### Mean nearest-neighbour distance and work function of films that contain phosphorus from calculation

For 10 films that contain phosphorus, the following table gives the mean nearest-neighbour distance and work function. These values come from calculations with PBEsol, carried out in VASP.

```
crystal         crystal structure                     film  mean nearest-neighbour distance (Å)  work function (eV)
ZrRuP(010)                   Pnma                    7.7 Å                                 2.46                4.18
AlP(11-20)              NiAs type                    8.9 Å                                 2.43                5.34
MoP(11-20)                WC type                   11.2 Å                                 2.41                4.62
WP2(100)                     C2/m                   11.1 Å                                 2.40                4.69
ZrNiP2(100)                P4/nmm                    7.2 Å                                 2.37                4.54
Rh2P(111)            antifluorite                   19.0 Å                                 2.37                4.74
NiSi2SbP2(010)                  –  11 Å, Sb at the surface                                 2.32                4.54
ZnGeAsP(11-20)                R3m                    5.9 Å                                 2.32                5.24
NbP2(100)                    C2/m                    3.9 Å                                 2.31                4.02
CrP2(100)                    C2/m                    7.1 Å                                 2.30                4.69
```

The two ends of the table in work function are AlP(11-20), with 5.34 eV, and NbP2(100), with 4.02 eV, the former having the largest work function and the latter the smallest work function. Knowing the mean nearest-neighbour distance of a crystal in this table tells us little about its work function, since the two are not related in any evident way.